For 8 crystals of space group Pmm2 that contain arsenic I ran PBE+D4 calculations in CP2K. The table gives the resulting lattice parameter a, formation energy and band gap. The mean atomic mass is not computed. I derived it from the formula.

```
crystal,mean atomic mass (u),a (Å),formation energy (eV/atom),band gap (eV)
Al2In2BiSbAs2,95.5,4.387,-0.1005,0.00
GaInSbAs,95.3,4.308,-0.1197,0.00
AlInSbAs,84.6,4.304,-0.1556,0.18
InBSbAs,80.6,3.348,0.3163,0.00
Ga6Sb3AsP2,76.7,4.125,-0.1875,0.15
Al2In2SbAs2P,73.3,4.205,-0.2381,0.53
Al2In2SbAs2N,71.2,3.916,-0.1374,0.00
Al4SbAs2P,51.3,4.057,-0.3572,0.71
```

Al2In2BiSbAs2 has the largest lattice parameter a in the table, 4.387 Å. InBSbAs has the smallest, 3.348 Å. Where the mean atomic mass is higher, the lattice parameter a is mostly larger as well. One exception: InBSbAs has a higher mean atomic mass than Al2In2SbAs2P, 80.6 u against 73.3 u, but its lattice parameter a is smaller, 3.348 Å against 4.205 Å.

Band gaps calculated with PBE+D4 are usually smaller than measured ones.